This table contains maximum gap near the Fermi level and maximum atomic spin moment of 17 point defects in crystals that contain caesium, computed at the r2SCAN level with the unnamed code.

```json
[
  {"crystal": "Cs2SnCl6", "crystal structure": "Fm-3m", "defect": "Sc-doped, cell of 36 atoms", "max. gap near the Fermi level (eV)": 3.2, "max. spin moment of an atom (μB)": 0.108},
  {"crystal": "Cs2YAgF6", "crystal structure": "Fm-3m", "defect": "Cd-doped, cell of 40 atoms", "max. gap near the Fermi level (eV)": 2.6, "max. spin moment of an atom (μB)": 0.226},
  {"crystal": "Cs2MnTe2", "crystal structure": "C2/c", "defect": "K-doped, cell of 30 atoms", "max. gap near the Fermi level (eV)": 2.6, "max. spin moment of an atom (μB)": 4.352},
  {"crystal": "CsVBr3", "crystal structure": "P6_3/mmc", "defect": "Br vacancy, cell of 29 atoms", "max. gap near the Fermi level (eV)": 1.5, "max. spin moment of an atom (μB)": 2.735},
  {"crystal": "Cs3NbO8", "crystal structure": "I-42m", "defect": "Cs vacancy (8-fold site), cell of 47 atoms", "max. gap near the Fermi level (eV)": 3.2, "max. spin moment of an atom (μB)": 0.071},
  {"crystal": "Cs4TlCl5", "crystal structure": "I4", "defect": "Tl interstitial, cell of 41 atoms", "max. gap near the Fermi level (eV)": 2.4, "max. spin moment of an atom (μB)": 0.187},
  {"crystal": "Cs2SiF6", "crystal structure": "Fm-3m", "defect": "Sb-doped, cell of 36 atoms", "max. gap near the Fermi level (eV)": 3.9, "max. spin moment of an atom (μB)": 0.166},
  {"crystal": "Cs2AlAgCl6", "crystal structure": "Fm-3m", "defect": "Sn-doped, cell of 40 atoms", "max. gap near the Fermi level (eV)": 2.1, "max. spin moment of an atom (μB)": 0.208},
  {"crystal": "CsCl", "crystal structure": "CsCl type", "defect": "Cs vacancy, cell of 31 atoms", "max. gap near the Fermi level (eV)": 6.0, "max. spin moment of an atom (μB)": 0.070},
  {"crystal": "CsIO3", "crystal structure": "R3m", "defect": "I interstitial, cell of 36 atoms", "max. gap near the Fermi level (eV)": 1.7, "max. spin moment of an atom (μB)": 0.352},
  {"crystal": "Cs2PdC2", "crystal structure": "P-3m1", "defect": "Ga-doped, cell of 30 atoms", "max. gap near the Fermi level (eV)": 0.9, "max. spin moment of an atom (μB)": 0.270},
  {"crystal": "CsAuBr3", "crystal structure": "I4/mmm", "defect": "Se-doped, cell of 30 atoms", "max. gap near the Fermi level (eV)": 1.2, "max. spin moment of an atom (μB)": 0.397},
  {"crystal": "Cs2PtCl3F3", "crystal structure": "Fmm2", "defect": "Cl vacancy (site 2 of 2), cell of 35 atoms", "max. gap near the Fermi level (eV)": 1.7, "max. spin moment of an atom (μB)": 0.407},
  {"crystal": "CsBe2BO3F2", "crystal structure": "R32", "defect": "Cl-doped, cell of 36 atoms", "max. gap near the Fermi level (eV)": 6.0, "max. spin moment of an atom (μB)": 0.141},
  {"crystal": "CsCSN", "crystal structure": "Pnma", "defect": "B-doped, cell of 32 atoms", "max. gap near the Fermi level (eV)": 3.8, "max. spin moment of an atom (μB)": 0.288},
  {"crystal": "Cs2LiYCl6", "crystal structure": "Fm-3m", "defect": "Cl vacancy, cell of 29 atoms", "max. gap near the Fermi level (eV)": 4.1, "max. spin moment of an atom (μB)": 0.145},
  {"crystal": "CsHgF3", "crystal structure": "P4/mmm", "defect": "H interstitial, +2% biaxial strain in the (001) plane, cell of 31 atoms", "max. gap near the Fermi level (eV)": 1.1, "max. spin moment of an atom (μB)": 0.711}
]
```

Of the listed crystals, K-doped Cs2MnTe2 has the largest maximum atomic spin moment, at 4.352 μB, and the Cs vacancy in CsCl the smallest, at 0.070 μB. In general, the maximum gap near the Fermi level is smaller where the maximum atomic spin moment is larger. One exception is given by K-doped Cs2MnTe2 and Ga-doped Cs2PdC2, with values of maximum atomic spin moment of 4.352 μB and 0.270 μB and values of maximum gap near the Fermi level of 2.6 eV and 0.9 eV. Here the crystal with the larger maximum atomic spin moment, K-doped Cs2MnTe2, has the larger maximum gap near the Fermi level. Against the tendency as well, a maximum gap near the Fermi level of 3.8 eV is computed for B-doped CsCSN, which is larger than the 2.4 eV of the Tl interstitial in Cs4TlCl5, although the maximum atomic spin moment of B-doped CsCSN (0.288 μB) is larger than that of the Tl interstitial in Cs4TlCl5 (0.187 μB). Values of maximum gap near the Fermi level of 3.2 eV for the Cs vacancy in Cs3NbO8 and 6.0 eV for the Cs vacancy in CsCl are found, despite nearly equal values of maximum atomic spin moment of 0.071 μB and 0.070 μB.